### Calculated electron affinity and surface energy of films with (11-20) faces

For 6 films with (11-20) faces I have computed the electron affinity and surface energy with PBE, using GPAW 26.7.0. The results are collected in the table below.

| crystal | crystal structure | film | electron affinity (eV) | surface energy (J/m²) |
|---|---|---|---|---|
| Li2ZnSi3(11-20) | P3m1 | 4.1 Å | 3.64 | 0.7 |
| AlGa2Sb3(11-20) | P3m1 | 8.8 Å | 3.91 | 0.5 |
| CsLaNF(11-20) | R3m | 5.8 Å | 1.26 | 0.4 |
| MgCd2SeS2(11-20) | P3m1 | 8.4 Å | 4.16 | 0.4 |
| CaClF(11-20) | P6_3/mmc | 3.9 Å | 2.63 | 0.3 |
| AgBiAsI(11-20) | P3m1 | 4.3 Å | 3.73 | 0.2 |

The surface energy gives little indication of the electron affinity here. The two do not appear to be related in any clear way. The largest electron affinity in the table belongs to MgCd2SeS2(11-20) and the smallest to CsLaNF(11-20).